**Calculated minimum direct gaps of crystals of space group Amm2**

This table holds calculated minimum direct gaps for 11 crystals of space group Amm2. The calculations used r2SCAN as implemented in the unnamed code. Before these calculations, each structure was relaxed with rVV10. Mean atomic mass: from the formula, not computed.

| crystal | minimum direct gap (eV) | mean atomic mass (u) |
|---|---|---|
| AlB3Sb4 | 0.41 | 68.3 |
| AlB2Sb3 | 0.69 | 69.0 |
| Sn2SeS | 0.78 | 87.1 |
| AlB3As4 | 0.81 | 44.9 |
| AlB2As3 | 1.05 | 45.6 |
| Ge2SeS | 1.08 | 64.1 |
| AlB2P3 | 1.18 | 23.6 |
| Pb2SeS | 1.29 | 131.4 |
| AlB2N3 | 2.95 | 15.1 |
| AlBN2 | 3.12 | 16.5 |
| AlB3N4 | 3.26 | 14.4 |

AlB3Sb4 sits at the bottom in minimum direct gap with 0.41 eV. AlB3N4 sits at the top with 3.26 eV. Where the minimum direct gap is larger, the mean atomic mass is usually lower. Pb2SeS has a larger minimum direct gap than AlB3As4 (1.29 eV against 0.81 eV). Its mean atomic mass is nevertheless higher: 131.4 u against 44.9 u. Averaged over the 3 crystals that contain nitrogen, the minimum direct gap is 3.11 eV. Averaged over the others, it is 0.91 eV.